Calculations with PBEsol in SIESTA 5.4.2 gave the elastic constants C44 shown here for 13 crystals of space group P3m1. The mean atomic mass derives from the composition alone and was not part of the calculations.

```
crystal	mean atomic mass (u)	C44 (GPa)
Mn2TeSe	79.1	6.3
Hg2SeS	128.1	9.8
MgCd2SeS2	65.4	13.1
Hg4SeS3	122.2	15.4
Zn2TeSe	84.3	18.8
LiYTeSe	75.6	19.1
In2SbP	95.6	19.2
Al2SbP	51.7	27.4
Ga2SbP	73.0	29.4
MgMnO2	27.8	33.5
Al3As2P	43.6	36.8
TiAlCu	46.1	41.5
MgGeN2	31.2	51.6
```

Crystals with a higher elastic constant C44 tend to have a lower mean atomic mass. Against the trend, In2SbP, although its elastic constant C44 (19.2 GPa) is higher than that of MgCd2SeS2 (13.1 GPa), has a mean atomic mass of 95.6 u, which is higher than the 65.4 u of MgCd2SeS2.

The comparison of Hg4SeS3 with Mn2TeSe is also not in line with the tendency: Hg4SeS3 has the higher elastic constant C44 of the two (15.4 GPa for Hg4SeS3, 6.3 GPa for Mn2TeSe), and nevertheless its mean atomic mass is higher (122.2 u for Hg4SeS3, 79.1 u for Mn2TeSe). Among the 6 crystals that contain selenium, the elastic constant C44 averages 13.8 GPa. The other crystals average 34.2 GPa. The values Al2SbP 27.4 GPa, Ga2SbP 29.4 GPa, In2SbP 19.2 GPa show that the elastic constant C44 does not follow the group order in one direction.